For 14 crystals of three elements, the density, band gap and formation energy were calculated with mBEEF using VASP 6.6.1. The results are collected in the following table.

\begin{tabular}{lrrr}
\hline
crystal & density (g/cm³) & band gap (eV) & formation energy (eV/atom) \\
\hline
ZrSiO4 (F-43m) & 2.20 & 5.2 & -3.35 \\
LaGaO3 (cubic perovskite) & 7.34 & 4.1 & -2.90 \\
MgZnS2 (I-42d) & 2.99 & 3.7 & -1.26 \\
LiGaSe2 (I-42d) & 4.16 & 2.8 & -1.02 \\
Be4Te3Se (P-4m2) & 4.92 & 2.5 & -0.56 \\
ZrSn3O8 (I-42m) & 6.92 & 2.4 & -2.19 \\
GaAlP2 (P-4m2) & 3.23 & 2.2 & -0.61 \\
ScIn3N4 (P-43m) & 5.99 & 1.4 & -0.43 \\
InBN2 (P-4m2) & 6.40 & 1.1 & -0.01 \\
Ca2AuN (R3m) & 5.79 & 0.9 & -0.84 \\
Hf5NbB4 (P4/m) & 12.33 & 0.0 & -0.48 \\
Ta3NbMo4 (P4/mmm) & 13.07 & 0.0 & -0.19 \\
IrWO4 (Cmmm) & 11.11 & 0.0 & -1.41 \\
NbRuMo2 (F-43m) & 10.41 & 0.0 & -0.06 \\
\hline
\end{tabular}

The formation energy and the band gap show a broad tendency to run in opposite directions. Crystals with a higher formation energy mostly have a smaller band gap. A counterexample is provided by Be4Te3Se and IrWO4. The former has the higher formation energy, -0.56 eV/atom as opposed to -1.41 eV/atom, but the larger band gap, 2.5 eV as opposed to 0.0 eV. Another case of this kind concerns InBN2 and Hf5NbB4. The formation energy of InBN2, at -0.01 eV/atom, is higher than the -0.48 eV/atom found for Hf5NbB4. Nevertheless, its band gap is larger, with 1.1 eV compared with 0.0 eV. Separating out the 4 crystals that contain oxygen gives a mean formation energy of -2.46 eV/atom for this subset and -0.55 eV/atom for the others. Of all crystals listed, InBN2 shows the highest formation energy (-0.01 eV/atom). At the other end of the range stands ZrSiO4, with -3.35 eV/atom.